# Point defects in crystals that contain magnesium and their calculated maximum shift of a host atom and outward shift of the neighbours

For 15 point defects in crystals that contain magnesium, the maximum shift of a host atom and outward shift of the neighbours were obtained from MACE-MPA-0 calculations carried out in MACE, and the results are compiled below.

<table>
<tr><th>crystal</th><th>crystal structure</th><th>defect</th><th>max. shift of a host atom (Å)</th><th>mean outward shift of neighbours (Å)</th></tr>
<tr><td>Mg3Cd3Te5Se</td><td>P3m1</td><td>Cd-on-Mg antisite (site 1 of 3), cell of 36 atoms</td><td>0.061</td><td>0.049</td></tr>
<tr><td>Mg3ZnO4</td><td>Pm</td><td>O vacancy (site 2 of 4), cell of 31 atoms</td><td>0.357</td><td>−0.093</td></tr>
<tr><td>MgZn5Te2S4</td><td>P3m1</td><td>S vacancy (site 2 of 4), cell of 35 atoms</td><td>0.739</td><td>0.026</td></tr>
<tr><td>Mg2SiO4</td><td>spinel</td><td>Si vacancy, cell of 27 atoms</td><td>0.748</td><td>0.704</td></tr>
<tr><td>LiMgVO4</td><td>Cmcm</td><td>Mg-on-Li antisite, cell of 28 atoms</td><td>0.106</td><td>−0.041</td></tr>
<tr><td>Mg4TeSe2S</td><td>Cm</td><td>S vacancy, cell of 31 atoms</td><td>0.473</td><td>−0.311</td></tr>
<tr><td>Mg2Au3</td><td>P-3m1</td><td>Au-on-Mg antisite, cell of 30 atoms</td><td>0.567</td><td>−0.015</td></tr>
<tr><td>MgZnAl4O8</td><td>F-43m</td><td>O vacancy (next to 3 Al and 1 Zn), cell of 27 atoms</td><td>0.582</td><td>−0.104</td></tr>
<tr><td>MgZn2O3</td><td>Cm</td><td>Mg vacancy (site 1 of 2), cell of 23 atoms</td><td>0.300</td><td>0.196</td></tr>
<tr><td>MgS</td><td>rock salt</td><td>S vacancy, cell of 31 atoms</td><td>0.081</td><td>0.081</td></tr>
<tr><td>Mg2Zn3O5</td><td>Cm</td><td>Mg-on-Zn antisite (site 1 of 3), cell of 30 atoms</td><td>0.023</td><td>−0.020</td></tr>
<tr><td>Mg4SiGeO8</td><td>I-4</td><td>O vacancy (next to 1 Si), cell of 27 atoms</td><td>0.172</td><td>−0.170</td></tr>
<tr><td>MgV2O6</td><td>C2/m</td><td>O vacancy (5-fold site), cell of 26 atoms</td><td>0.328</td><td>−0.062</td></tr>
<tr><td>Mg3H3N</td><td>Pm-3m</td><td>N vacancy, cell of 55 atoms</td><td>0.144</td><td>0.061</td></tr>
<tr><td>MgCdSn2O6</td><td>R3</td><td>Mg-on-Cd antisite, cell of 40 atoms</td><td>0.160</td><td>−0.116</td></tr>
</table>

The outward shifts of the neighbours range from −0.311 Å for the S vacancy in Mg4TeSe2S to 0.704 Å for the Si vacancy in Mg2SiO4. For the crystals considered here, outward shift of the neighbours and maximum shift of a host atom vary largely independently of each other.